Table of distance to the site's neighbours and change in volume per atom for point defects in crystals that contain gallium

The table lists the distance to the site's neighbours and change in volume per atom of 16 point defects in crystals that contain gallium, calculated with SevenNet-l3i5+D3(BJ) in SevenNet 0.13.0.

```
crystal      crystal structure                                              defect  mean distance to neighbours (Å)  change in volume (%)
Al2GaF9                   Cmmm                           S-doped, cell of 24 atoms                            2.230                  4.58
Ga4GeO8                   C2/m                          Cd-doped, cell of 26 atoms                            2.228                  4.38
ScAlGaInO6                  R3                          Cd-doped, cell of 40 atoms                            2.250                  3.66
Al2Ga3InN6                P3m1                          Ge-doped, cell of 36 atoms                            2.429                  3.50
Al3GaO6                     R3                          Cd-doped, cell of 40 atoms                            2.227                  3.32
Ga2TeS2                 I4_1md                          Hg-doped, cell of 30 atoms                            2.670                  1.85
Ga2O3                     R-3c                          Sn-doped, cell of 40 atoms                            2.098                  1.77
GaAgSeS                    P-4                          Hg-doped, cell of 32 atoms                            2.529                  1.67
GaIn3Se3S                 P3m1  16.7% Sb, −1.5% biaxial strain in the (0001) plane                            2.651                  1.29
Al2Ga2P3N                   Pm                                             16.7% S                            2.385                  0.32
GaAgTe2                  I-42d                           P-doped, cell of 32 atoms                            2.639                  0.00
ZnGa2S4                  P-42m                           P-doped, cell of 28 atoms                            2.308                 -0.28
Ga8Te3Se4S                P3m1                          Zn-doped, cell of 48 atoms                            2.460                 -0.34
Ga3InAs4                   R3m                           P-doped, cell of 48 atoms                            2.389                 -0.62
Ga3InTe2Se2               P3m1                                            12.5% As                            2.453                 -0.63
Al2GaInN4                   Pm                          Si-doped, cell of 32 atoms                            1.777                 -1.50
```

The distance to the site's neighbours ranges from 1.777 Å for Si-doped Al2GaInN4 up to 2.670 Å for Hg-doped Ga2TeS2. The distance to the site's neighbours gives no useful indication of the change in volume per atom here. Crystals that contain tellurium, 4 in all, average 2.555 Å in distance to the site's neighbours, against 2.292 Å for the remainder. Similar distances to the site's neighbours, 2.429 Å for Ge-doped Al2Ga3InN6 and 2.453 Å for Ga3InTe2Se2 with 12.5% As, go with distinct changes in volume per atom, 3.50 % and -0.63 %.